**Computed bulk modulus and elastic constant C11 for crystals of space group P-43m**

This report covers 10 crystals of space group P-43m. Their bulk modulus and elastic constant C11 were obtained from PBEsol calculations carried out in VASP and are given in the following table.

```
crystal      bulk modulus (GPa)  C11 (GPa)
Rb4TiSe4                  15.30       30.6
Ba4GeBr4                  21.67       27.8
AlGa3Bi4                  42.26       61.6
Si3Bi4                    43.05       61.3
Mg4Se3S                   50.46       62.1
In3BSb4                   51.58       73.3
Be4Te3O                   77.72      118.0
Sn5C3                     89.69      128.4
GaB3P4                   139.24      260.5
Hf4CoIr3Sb4              166.53      268.8
```

Among all entries, the bulk modulus is highest for Hf4CoIr3Sb4, with 166.53 GPa, and lowest for Rb4TiSe4, with 15.30 GPa. Crystals with a higher elastic constant C11 tend to have a higher bulk modulus as well, although the relation is not strict. This does not hold for Rb4TiSe4 and Ba4GeBr4. The elastic constant C11 is 30.6 GPa for Rb4TiSe4 and 27.8 GPa for Ba4GeBr4, while the bulk modulus is 15.30 GPa and 21.67 GPa, so the bulk modulus of Rb4TiSe4 is lower.